Using GPAW 26.7.0, I obtained the effective electron mass, effective hole mass and band gap of 17 crystals that contain antimony at the r2SCAN level. These calculated values are listed in the table. I obtained the mean atomic mass from the chemical formula alone, not from the calculations.

| crystal | structure | electron mass (mₑ) | hole mass (mₑ) | mean atomic mass (u) | band gap (eV) |
|---|---|---|---|---|---|
| YNiSb | half-Heusler | 0.77 | 0.2 | 89.8 | 0.41 |
| NaCdSb | P4/nmm | 0.21 | 0.2 | 85.7 | 0.47 |
| AlIn2Sb2P | I-4m2 | 0.06 | 0.1 | 88.5 | 0.65 |
| Al3GaIn2Sb5As | Cm | 0.06 | 0.1 | 88.7 | 0.66 |
| BiSbTe2S | Cm | 0.15 | 0.5 | 123.6 | 0.73 |
| AlGa5Sb2As4 | P1 | 0.06 | 0.1 | 76.6 | 0.85 |
| AlGa3SbAs3 | Cm | 0.08 | 0.1 | 72.8 | 0.85 |
| Al6Sb4AsP | Pm | 0.22 | 0.2 | 62.9 | 0.93 |
| CuAgSb2S4 | Pmn2_1 | 0.37 | 0.8 | 67.9 | 0.95 |
| Ca2Mg4Bi3Sb | P3m1 | 0.31 | 0.2 | 92.6 | 1.14 |
| Li6SbAs | P4/nmm | 0.37 | 0.3 | 29.8 | 1.30 |
| Ca4Sb2O | I4/mmm | 0.25 | 0.3 | 60.0 | 1.30 |
| Hf4CoIr3Sb4 | P-43m | 1.71 | 0.3 | 153.0 | 1.33 |
| Al2GaSbAs2 | I-4m2 | 0.19 | 0.2 | 65.9 | 1.37 |
| Ba2BiSbO6 | Fm-3m | 0.33 | 0.6 | 70.1 | 2.19 |
| NaSbN2 | R-3m | 0.22 | 1.8 | 43.2 | 2.28 |
| K3Sb2Cl9 | P321 | 0.97 | 0.8 | 48.6 | 2.66 |

As a rule, though not without exception, a crystal with a larger effective hole mass also has a larger effective electron mass here. This does not hold for NaSbN2 and YNiSb. Although NaSbN2 has the larger effective hole mass (1.8 mₑ against 0.2 mₑ), its effective electron mass (0.22 mₑ) is smaller than that of YNiSb (0.77 mₑ). Splitting the table, the 6 crystals that contain aluminium average 0.11 mₑ in effective electron mass, while the others average 0.51 mₑ.